## Distance to the site's neighbours, change in volume per atom and maximum gap near the Fermi level for a set of silicon-doped crystals

For 9 silicon-doped crystals, the distance to the site's neighbours, change in volume per atom and maximum gap near the Fermi level were calculated with rev-vdW-DF2, using VASP 6.6.1, and are given below.

| crystal | crystal structure | defect | mean distance to neighbours (Å) | change in volume (%) | max. gap near the Fermi level (eV) |
|---|---|---|---|---|---|
| BiBr3 | C2/m | Si-doped, cell of 32 atoms | 2.595 | -2.397 | 1.3 |
| GeBi2Te4 | R3m | Si-doped, cell of 28 atoms | 2.992 | -2.403 | 0.3 |
| SnSe2 | CdI2 type | Si-doped, cell of 27 atoms | 2.535 | -1.862 | 0.3 |
| Ga3InSe3S | P3m1 | Si-doped, cell of 32 atoms | 2.329 | 0.327 | 0.2 |
| C | P6_3/mmc | Si-doped, cell of 36 atoms | 1.745 | 1.889 | 0.2 |
| BN | P-6m2 | Si-doped, +1% biaxial strain in the (0001) plane, cell of 36 atoms | 1.705 | 4.764 | 1.8 |
| Sb2TeSe2 | R-3m | Si-doped, cell of 35 atoms | 2.869 | -2.086 | 0.3 |
| Sb2S3 | Pnma | Si-doped, cell of 40 atoms | 2.695 | -0.566 | 0.6 |
| GaBP2 | R3m | Si-doped, cell of 28 atoms | 2.229 | -1.367 | 0.5 |

Sorting the crystals by distance to the site's neighbours did not bring the maximum gaps near the Fermi level into any clear order. The 3 crystals that contain selenium had a mean maximum gap near the Fermi level of 0.3 eV, the others one of 0.8 eV.